**Comparing crystals that contain nitrogen by effective hole mass, band gap and effective electron mass**

The following table holds results for 8 crystals that contain nitrogen, namely their effective hole mass, band gap and effective electron mass. These were computed with RPBE in SIESTA 5.4.2. The calculations start from structures that were relaxed earlier with PBE. The mean atomic mass is taken from the formula of each crystal and does not come from the calculations. As is usual for RPBE, the calculated band gaps are expected to be smaller than measured ones.

| crystal | mean atomic mass (u) | hole mass (mₑ) | band gap (eV) | electron mass (mₑ) |
|---|---|---|---|---|
| Si3N4 (P31c) | 20.0 | 1.4 | 4.654 | 0.70 |
| Sc2Al3BN6 (P3m1) | 22.1 | 1.4 | 2.284 | 0.69 |
| Y2Al3BN6 (P3m1) | 29.5 | 0.9 | 1.232 | 0.26 |
| ZnSiN2 (P3m1) | 30.4 | 0.6 | 0.700 | 0.23 |
| Al3InN4 (P3m1) | 31.5 | 0.7 | 1.499 | 0.28 |
| Sc5InN6 (C2/m) | 35.3 | 0.5 | 0.568 | 0.33 |
| Sc3InN4 (P-6m2) | 38.2 | 0.3 | 1.290 | 0.25 |
| Hf3N4 (I-43d) | 84.5 | 0.5 | 1.034 | 0.37 |

In this table, a larger band gap mostly goes along with a larger effective hole mass. One exception is Sc3InN4 compared with ZnSiN2: its band gap is larger, 1.290 eV against 0.700 eV, but its effective hole mass of 0.3 mₑ is smaller than the 0.6 mₑ of ZnSiN2.